**The change in volume per atom, density of states near the Fermi level and distance to the site's neighbours of point defects in crystals that contain titanium, calculated**

For 8 point defects in crystals that contain titanium, the table shows change in volume per atom, density of states near the Fermi level and distance to the site's neighbours. These are results of optB88-vdW calculations run in CP2K 2026.2.

| crystal | crystal structure | defect | change in volume (%) | DOS within 0.4 eV of the Fermi level (states/eV per atom) | mean distance to neighbours (Å) |
|---|---|---|---|---|---|
| HfTiSe4 | P-3m1 | 6.25% Cl | -1.0 | 0.38 | 2.66 |
| TiPt2SnSe8 | P3m1 | Sb-doped, cell of 48 atoms | 0.2 | 0.31 | 2.79 |
| TiMoSe4 | P-6m2 | 25% Nb | 0.2 | 0.37 | 2.60 |
| ZrTiSe4 | P2/m | Bi-doped, +2.4% biaxial strain in the (100) plane, cell of 24 atoms | 0.3 | 0.22 | 2.89 |
| TiRu5W4 | P4/mmm | 12.5% Ta | 0.6 | 0.92 | 2.82 |
| HfTiSi4 | Amm2 | 12.5% Ga | 0.9 | 0.26 | 2.69 |
| Ti2Rh | I4/mmm | 10% Nb | 1.2 | 0.68 | 2.92 |
| Ti3PdSi4 | Pm | 25% Bi | 14.7 | 0.61 | 2.98 |

The smallest change in volume per atom is that of HfTiSe4 with 6.25% Cl, -1.0 %. The largest is that of Ti3PdSi4 with 25% Bi, 14.7 %. A larger distance to the site's neighbours tends to go with a larger change in volume per atom, though not in every case.

One exception: Bi-doped ZrTiSe4 has a larger distance to the site's neighbours than HfTiSi4 with 12.5% Ga, 2.89 Å against 2.69 Å, but a smaller change in volume per atom, 0.3 % against 0.9 %. Taking the 4 crystals that contain selenium, the change in volume per atom averages -0.1 %, against 4.3 % for the remainder.